**Point defects in crystals that contain nickel: maximum atomic spin moment and density of states near the Fermi level**

The table lists the maximum atomic spin moment and density of states near the Fermi level of 10 point defects in crystals that contain nickel, all calculated with r2SCAN in the unnamed code. We take the geometries from an earlier relaxation with PBEsol.

```
crystal	crystal structure	defect	max. spin moment of an atom (μB)	DOS within 0.4 eV of the Fermi level (states/eV per atom)
Mn2Ni3Pt3	P4mm	Ni-on-Pt antisite (next to 4 Mn, 4 Ni and 4 Pt), cell of 32 atoms	3.777	0.587
Ni7Pt	C2/m	7.14% Pd	0.888	1.109
FeCoNi6	P4/mmm	Co-on-Ni antisite (next to 4 Fe and 8 Ni), cell of 32 atoms	3.120	0.793
Co3Ni3Pt2	Pmmm	8.33% Pd	2.117	0.837
NbNi3	Pmmn	Fe-doped, cell of 32 atoms	3.227	0.655
Ni2Pd2SiGe3	Pm	12.5% Mn, +3% biaxial strain in the (001) plane	2.784	0.303
FeNi	P4/mmm	Fe vacancy, cell of 31 atoms	3.030	0.622
FeNiB2	Amm2	B vacancy (site 2 of 2), cell of 23 atoms	1.928	0.398
NiPd2RuGe2	P-4m2	Fe-doped, cell of 24 atoms	3.162	0.568
FeNiPt2	P4/mmm	Pt-on-Fe antisite, cell of 32 atoms	3.451	0.639
```

The maximum atomic spin moment varies from crystal to crystal without any evident link to the density of states near the Fermi level.